**Crystals that contain barium: band gaps**

Here we turn to 18 crystals that contain barium. Their band gaps, as calculated with PBE in CP2K 2026.2, are listed in the table that follows. The crystal structures used here had been relaxed beforehand with LDA. The mean atomic mass listed in the table follows from the formula of each crystal and does not depend on the calculations.

| crystal | mean atomic mass (u) | band gap (eV) |
|---|---|---|
| Ba5SrSnPbO2 (P4/mmm) | 113 | 0.000 |
| Ba2Sr4SnPbO2 (P-4m2) | 98 | 0.000 |
| BaMnGe (P4/nmm) | 88 | 0.000 |
| BaS (rock salt) | 85 | 2.182 |
| BaBiClO2 (Cmcm) | 83 | 3.377 |
| BaHf2PbO6 (P4/mmm) | 80 | 3.677 |
| BaSrHf2O6 (Fm-3m) | 68 | 3.857 |
| BaSrHf2O6 (Amm2) | 68 | 3.734 |
| Ba4Hf2TiPbO12 (I4/mmm) | 68 | 2.174 |
| Ba2ZrHfO6 (P4/mmm) | 64 | 3.515 |
| BaTaNb2O6 (Amm2) | 60 | 0.000 |
| BaSrZrHfO6 (Pmmm) | 59 | 3.449 |
| Ba3Fe2O6 (I4/mmm) | 56 | 0.000 |
| BaMnSO2 (P4/mmm) | 51 | 0.000 |
| Ba2ZrTiO6 (P4mm) | 51 | 1.867 |
| BaSrZr2O6 (P4/mmm) | 50 | 3.298 |
| BaSrTiSnO6 (Pmmm) | 49 | 2.765 |
| BaSrZrTiO6 (Pmmm) | 46 | 2.322 |

For these crystals, knowing the mean atomic mass tells us little about the band gap, since the two are not clearly related here. The crystals BaTaNb2O6 and BaSrZrHfO6 have nearly the same mean atomic mass, 60 u and 59 u, yet their band gap differs clearly, at 0.000 eV for BaTaNb2O6 and 3.449 eV for BaSrZrHfO6.